This table gives mean nearest-neighbour distance and basal-plane Drude plasma energy for 7 crystals that contain silver. The values are not measured. They were calculated with PBEsol, using Quantum ESPRESSO 7.5. Unlike the other columns, the mean atomic mass is fixed by the formula and needs no calculation.

```
crystal           mean nearest-neighbour distance (Å)  mean atomic mass (u)  basal-plane Drude plasma energy (eV)
AgBi (P4/mmm)                                    3.16                   158                                  8.28
MgAg (R-3m)                                      2.88                    66                                  8.02
Al3Ag (I4/mmm)                                   2.85                    47                                 10.34
Ti2Ag (I4/mmm)                                   2.81                    68                                  3.75
Ti2CuAg (P4/mmm)                                 2.68                    67                                  6.19
NiAg (P4/mmm)                                    2.66                    83                                  5.88
Al3CoAg (P3m1)                                   2.47                    50                                  5.02
```

Al3Ag has the highest basal-plane Drude plasma energy, 10.34 eV. Ti2Ag has the lowest, 3.75 eV. The mean nearest-neighbour distance and the basal-plane Drude plasma energy tend to rise together: a larger mean nearest-neighbour distance usually goes with a higher basal-plane Drude plasma energy. The tendency does not hold for Ti2Ag and NiAg. For Ti2Ag, the mean nearest-neighbour distance is 2.81 Å and the basal-plane Drude plasma energy is 3.75 eV. For NiAg, they are 2.66 Å and 5.88 eV. So Ti2Ag has the larger mean nearest-neighbour distance but the lower basal-plane Drude plasma energy.